Using MACE 0.3.16 with MACE-MPA-0+D3(BJ), I obtained outward shift of the neighbours and maximum shift of a host atom for 9 titanium vacancies. These are listed in the table.

```
crystal     crystal structure                                      defect  mean outward shift of neighbours (Å)  max. shift of a host atom (Å)
TiO2                     C2/m  Ti vacancy (5-fold site), cell of 35 atoms                                 0.237                          1.251
BaSr2Ti3O9              P-3m1  Ti vacancy (site 1 of 2), cell of 29 atoms                                 0.099                          0.126
Ba2ZrTiO6                Pmm2                Ti vacancy, cell of 39 atoms                                 0.155                          0.297
BaSrTi2O6                  Cm  Ti vacancy (site 1 of 2), cell of 29 atoms                                 0.117                          0.248
Ti3GeO8                  P2/m  Ti vacancy (site 1 of 2), cell of 47 atoms                                 0.107                          0.193
BaTiO3                   P4mm                Ti vacancy, cell of 29 atoms                                 0.180                          0.345
ZrHfTi2S8                P3m1  Ti vacancy (site 2 of 2), cell of 35 atoms                                -0.227                          0.732
Sr3Ti2O7               I4/mmm                Ti vacancy, cell of 23 atoms                                 0.059                          0.159
TiSnS4                  P-3m1                Ti vacancy, cell of 23 atoms                                 0.057                          0.898
```

No clear connection between the outward shift of the neighbours and the maximum shift of a host atom shows up in these results. For the 3 crystals that contain strontium, the maximum shift of a host atom averages 0.178 Å. For all other crystals in the table it averages 0.619 Å.